## Calculated values of density and volume per atom for crystals of three elements

The following table gives calculated values of the density and volume per atom for 7 crystals of three elements. All calculations were carried out with LDA in the unnamed code.

<table>
<tr><th>crystal</th><th>structure</th><th>density (g/cm³)</th><th>volume per atom (Å³)</th></tr>
<tr><td>CaTiF6</td><td>Fm-3m</td><td>2.52</td><td>16.6</td></tr>
<tr><td>Si2GeC</td><td>P6_3mc</td><td>3.97</td><td>14.7</td></tr>
<tr><td>Ti2SiGe</td><td>Pmmm</td><td>5.65</td><td>14.4</td></tr>
<tr><td>Y2Ga8Co</td><td>P4/mmm</td><td>7.14</td><td>16.8</td></tr>
<tr><td>Ni2PtSi3</td><td>P-4m2</td><td>8.30</td><td>13.2</td></tr>
<tr><td>Hf3TiO8</td><td>P-4m2</td><td>9.53</td><td>10.3</td></tr>
<tr><td>W3MoN4</td><td>Pmn2_1</td><td>14.82</td><td>9.9</td></tr>
</table>

- As a tendency, the density decreased across the table as the volume per atom increased.
- This did not hold for Y2Ga8Co and Si2GeC. The volume per atom of Y2Ga8Co was larger (16.8 Å³ against 14.7 Å³), while its density was higher (7.14 g/cm³ against 3.97 g/cm³).
- The larger volume per atom of Y2Ga8Co did not make it the less dense crystal. Its atoms had a mean mass of 72.23 u, while those of Si2GeC had 35.20 u, and this difference in mass more than made up for the difference in volume.
- The largest volume per atom in the table was that of Y2Ga8Co, 16.8 Å³, and the smallest was that of W3MoN4, 9.9 Å³.